This table holds net spin moment per atom and ionisation energy of 12 films that contain oxygen. Each value is an HSE06 result from the unnamed code. Structures come from an earlier relaxation with PBEsol.

| crystal | crystal structure | film | net moment per atom (μB) | ionisation energy (eV) |
|---|---|---|---|---|
| GdNbO4(001) | I4_1/a | 5.5 Å | 1.17 | 8.16 |
| Ba2CuP2S2O6(001) | – | 13 Å, S at the surface | 0.08 | 7.15 |
| Mn2ZnO6(11-20) | P-31m | 9.6 Å | 0.44 | 7.11 |
| TaCrO4(100) | Pmn2_1 | 9.1 Å | 0.50 | 6.65 |
| Ba2CuP2Se2O6(001) | – | 13 Å, Se at the surface | 0.08 | 6.46 |
| MoO2(111) | – | 8 Å, O at the surface | 0.67 | 5.99 |
| Sr2Fe2Se2OF2(100) | I4/mmm | 4.0 Å | 0.89 | 5.11 |
| Ba3IrO6(010) | – | 12 Å, O at the surface | 0.30 | 4.84 |
| Ba3IrSeO5(010) | – | 12 Å, Se at the surface | 0.20 | 4.63 |
| Ba3IrSO5(010) | – | 12 Å, S at the surface | 0.20 | 4.59 |
| Gd2O3(11-20) | P-3m1 | 5.6 Å | 2.80 | 4.35 |
| Ba2CoAg2Se2O2(100) | I4/mmm | 4.0 Å | 0.33 | 2.62 |

In this table, net spin moment per atom and ionisation energy show no clear relation. Of the crystals listed, 6 contain barium. For them the net spin moment per atom averages 0.20 μB. The remaining crystals average 1.08 μB.